Overview of oxygen interstitials in crystals that contain carbon with calculated maximum shift of a host atom and defect formation energy

We calculate the maximum shift of a host atom and defect formation energy of 7 oxygen interstitials in crystals that contain carbon with SevenNet-0, using SevenNet, and collect the values in the table below.

```
crystal  crystal structure                                                                     defect  max. shift of a host atom (Å)  defect formation energy (eV)
Ta2NbC3             I4/mmm                                           O interstitial, cell of 31 atoms                            0.4                           0.4
Hf2CO                 R-3m                                           O interstitial, cell of 29 atoms                            0.4                          -3.8
Hf3CN2              I4/mmm                                           O interstitial, cell of 31 atoms                            0.3                          -0.5
ScAl3C3           P6_3/mmc                                           O interstitial, cell of 43 atoms                            0.3                           0.4
ZrTaC2              P4/mmm  O interstitial, −1.6% biaxial strain in the (001) plane, cell of 33 atoms                            0.3                           0.5
Hf2SnC            P6_3/mmc                                           O interstitial, cell of 33 atoms                            0.4                          -3.0
Hf5CN4                R-3m                                           O interstitial, cell of 31 atoms                            0.4                          -1.5
```

The O interstitial in Hf2CO marks the lower end of the defect formation energy values with -3.8 eV, and the O interstitial in ZrTaC2 the upper end with 0.5 eV. A larger maximum shift of a host atom tends to go with a lower defect formation energy in this table. The O interstitial in Ta2NbC3 departs from this tendency: its maximum shift of a host atom is larger than that of the O interstitial in Hf3CN2 (0.4 Å against 0.3 Å), yet its defect formation energy is higher (0.4 eV against -0.5 eV).

All defects carry no charge. Their energies assume that atoms are exchanged with the pure elements.